The table lists the formation energy and volume per atom of 13 crystals that contain gallium, calculated at the BLYP level with SIESTA.

```
crystal           structure  formation energy (eV/atom)  volume per atom (Å³)
V3Ga                  Pm-3n                      −0.103                  14.2
Al2GaIn3Cu6O12        P-31m                      −1.464                  13.1
AlGa2In3Cu6O12        P-31m                      −1.335                  13.3
YAlGa2N4               Cmm2                      −1.030                  13.5
GaInO3                  R-3                      −1.605                  12.2
GaN             zinc blende                      −0.520                  12.3
YAl2Ga4InN8              Cm                      −0.839                  13.3
ScGa2BiO6                R3                      −2.023                  12.6
LaGa2BiO6                R3                      −2.035                  13.1
ScAl2GaN4                Pm                      −1.446                  12.3
Nb3Ga                 Pm-3n                      −0.103                  18.2
Ta3Ga                 Pm-3n                       0.000                  18.1
YAl2GaN4                 Pm                      −1.313                  13.2
```

The largest volume per atom in the table, 18.2 Å³, belongs to Nb3Ga, and the smallest, 12.2 Å³, to GaInO3. In general, the volume per atom is larger where the formation energy is higher, although the relation is not strict. This tendency is not without exceptions. Although GaN has the higher formation energy (−0.520 eV/atom against −1.335 eV/atom for AlGa2In3Cu6O12), its volume per atom of 12.3 Å³ is smaller than that of AlGa2In3Cu6O12, 13.3 Å³. The present calculations do not address whether each of these crystals can be prepared, and certain of them are purely hypothetical.